This table holds calculated values of the distance to the site's neighbours and change in volume per atom for 16 point defects in crystals that contain nitrogen. The calculations were done in MACE at the MACE-MPA-0 level.

| crystal | crystal structure | defect | mean distance to neighbours (Å) | change in volume (%) |
|---|---|---|---|---|
| ZnGeN2 | Pna2_1 | Si-doped, cell of 32 atoms | 2.237 | 3.95 |
| ZrHfN2 | P4/mmm | W-doped, cell of 32 atoms | 2.256 | −0.96 |
| BN | wurtzite | C-doped, cell of 48 atoms | 1.558 | 1.66 |
| Si3Ge3N8 | Pm | O-doped, cell of 28 atoms | 1.876 | 0.49 |
| TaNb5N6 | R32 | 20% Bi | 2.450 | 6.80 |
| NbMoCN | P3m1 | 11.1% Sb | 2.387 | 2.65 |
| AlBN2 | Pmc2_1 | Cd-doped, cell of 32 atoms | 2.126 | 4.01 |
| Zr4HfTiN6 | Cm | O-doped, cell of 36 atoms | 2.334 | 0.08 |
| TaWN2 | Pmm2 | 4.17% C | 2.187 | 0.18 |
| MoN | P6_3mc | Zr-doped, cell of 32 atoms | 2.245 | 2.15 |
| ZrTi5CrN7 | I4mm | 10% Fe | 2.111 | −0.47 |
| InN | wurtzite | 5.56% C | 2.172 | 0.20 |
| Ga4As3N | Cm | 16.7% Ge | 2.480 | −0.09 |
| ZrN | rock salt | W-doped, cell of 32 atoms | 2.276 | −1.06 |
| Y2CBrN3 | Cmmm | 8.33% O | 1.241 | 0.43 |
| GaN | wurtzite | Au-doped, cell of 36 atoms | 2.202 | 1.57 |

The distance to the site's neighbours ranges from 1.241 Å for Y2CBrN3 with 8.33% O up to 2.480 Å for Ga4As3N with 16.7% Ge. Knowing the distance to the site's neighbours of a crystal here tells us little about its change in volume per atom. The distance to the site's neighbours of Zr-doped MoN (2.245 Å) is close to that of W-doped ZrN (2.276 Å). Their change in volume per atom, however, is quite different, 2.15 % for Zr-doped MoN and −1.06 % for W-doped ZrN.